## The density and volume per atom of crystals that contain nitrogen

For 10 crystals that contain nitrogen, the table gives the density and volume per atom as calculated with PBE in VASP. Unlike the other columns, the mean atomic mass is fixed by the formula alone.

```
crystal,structure,mean atomic mass (u),density (g/cm³),volume per atom (Å³)
MgSi3N,Pm,24.5,2.50,16.3
MgSiN,P-6m2,22.1,2.53,14.5
Si3N2,P-1,22.5,2.77,13.5
Cs3N,ReO3 type,103.2,2.88,59.5
CrAl5N6,P-3m1,22.6,4.45,8.4
Mg3Sn3N,P6_3/mcm,63.3,4.48,23.4
GaN,Cm,41.9,5.91,11.8
Nb5N,P6/mmm,79.8,6.96,19.0
RbTl2N,P6_3/mmc,127.1,7.55,27.9
Ta3WN2,P6/mmm,125.8,13.50,15.5
```

The volume per atom ranges from 8.4 Å³ for CrAl5N6 to 59.5 Å³ for Cs3N. The mean atomic mass and the volume per atom tend to increase together across the table. A counterexample is Ta3WN2, whose mean atomic mass of 125.8 u is higher than the 63.3 u of Mg3Sn3N, while its volume per atom, 15.5 Å³, is smaller than the 23.4 Å³ found for Mg3Sn3N. With PBE, volumes usually come out slightly too large and densities correspondingly slightly too low.